## Calculated density and mean nearest-neighbour distance of crystals of space group F-43m that contain germanium

Calculations with PBE in VASP give the density and mean nearest-neighbour distance for the 12 crystals of space group F-43m that contain germanium in the table below. Note the difference in origin: the mean atomic mass follows from the formula, while the other values were calculated.

| crystal | density (g/cm³) | mean atomic mass (u) | mean nearest-neighbour distance (Å) |
|---|---|---|---|
| GeSn14C | 5.52 | 109 | 2.644 |
| VFeIrGe | 11.56 | 93 | 2.588 |
| MnNiPdGe | 8.83 | 73 | 2.614 |
| MnNiRhGe | 9.06 | 72 | 2.582 |
| Li2AuGe | 7.76 | 71 | 2.701 |
| MnCoNiGe | 8.41 | 61 | 2.505 |
| VFeNiGe | 8.12 | 60 | 2.510 |
| CdFe4GeO8 | 5.47 | 38 | 1.961 |
| Li2ZnGe | 4.30 | 38 | 2.670 |
| KAgGeF6 | 3.52 | 37 | 2.040 |
| SiGe5N8 | 6.01 | 36 | 1.899 |
| Ni4SiGeO8 | 5.54 | 33 | 1.830 |

As a rule of thumb, a larger mean nearest-neighbour distance goes with a higher mean atomic mass in this table, with some exceptions. Li2ZnGe and MnNiRhGe go against this. Although Li2ZnGe has the larger mean nearest-neighbour distance of the two (2.670 Å and 2.582 Å), its mean atomic mass of 38 u is lower than the 72 u of MnNiRhGe.